# Films with (11-20) faces: maximum atomic spin moment and density of states near the Fermi level

This table holds calculated maximum atomic spin moment and density of states near the Fermi level for 7 films with (11-20) faces. The method is WC, and the program is SIESTA 5.4.2. All crystal structures had first been relaxed with PBEsol.

| crystal | crystal structure | film | max. spin moment of an atom (μB) | DOS within 0.2 eV of the Fermi level (states/eV per atom) |
|---|---|---|---|---|
| CoAg(11-20) | WC type | 8.0 Å | 1.809 | 1.063 |
| CoCu(11-20) | WC type | 6.1 Å | 1.859 | 1.123 |
| FePt(11-20) | R-3m | 8.1 Å | 3.168 | 0.883 |
| Mn2BiAs(11-20) | P-6m2 | 5.7 Å | 3.566 | 0.621 |
| CrPtTe2(11-20) | P-3m1 | 6.2 Å | 3.659 | 0.645 |
| CrCdSe2(11-20) | R3m | 6.2 Å | 4.127 | 0.376 |
| MnZnO2(11-20) | P-6m2 | 7.1 Å | 4.611 | 0.135 |

- Of all entries, MnZnO2(11-20) has the largest maximum atomic spin moment (4.611 μB) and CoAg(11-20) the smallest (1.809 μB).
- As maximum atomic spin moment rises, density of states near the Fermi level mostly falls.
- Against this tendency, the maximum atomic spin moment of CoCu(11-20) exceeds that of CoAg(11-20) (1.859 μB against 1.809 μB), while its density of states near the Fermi level is higher: 1.123 states/eV per atom against 1.063 states/eV per atom.